Films with (110) faces: work function and surface energy

The table below lists the work function and surface energy of 12 films with (110) faces, all calculated with PBEsol in VASP.

| crystal | crystal structure | film | work function (eV) | surface energy (J/m²) |
|---|---|---|---|---|
| MgGaNi2(110) | Heusler | 4.1 Å | 3.851 | 1.2 |
| TiRu2Sn(110) | Heusler | 4.4 Å | 4.490 | 2.1 |
| LiPd2Ge(110) | Heusler | 6.4 Å | 4.083 | 1.0 |
| SrPd2BiP(110) | I4mm | 4.4 Å | 3.677 | 0.7 |
| TaNbSe8(110) | P422 | 16.7 Å | 4.025 | 0.2 |
| VNi2(110) | Immm | 4.1 Å | 4.826 | 2.4 |
| AgSn2(110) | I4/mmm | 11.4 Å | 4.332 | 0.6 |
| Al2RhOs(110) | Heusler | 8.4 Å | 4.942 | 2.6 |
| YZnPt(110) | I4mm | 7.5 Å | 3.627 | 1.0 |
| VAlCo2(110) | Heusler | 8.0 Å | 4.815 | 2.4 |
| Mn2CdSi(110) | P4/mmm | 3.9 Å | 4.352 | 1.5 |
| HfTi2N2O(110) | I4mm | 4.3 Å | 2.646 | 1.4 |

The work function ranges from 2.646 eV for HfTi2N2O(110) up to 4.942 eV for Al2RhOs(110). As a rough guide, the crystals whose surface energy is higher are mostly also the ones whose work function is larger.

An example that does not fit is HfTi2N2O(110), whose surface energy of 1.4 J/m² is higher than the 0.6 J/m² of AgSn2(110), while its work function, at 2.646 eV, is smaller than the 4.332 eV of AgSn2(110). The same kind of exception shows up for YZnPt(110) and TaNbSe8(110). Going by surface energy, YZnPt(110) is ahead with 1.0 J/m² to 0.2 J/m², and still its work function of 3.627 eV is smaller than the 4.025 eV we get for TaNbSe8(110).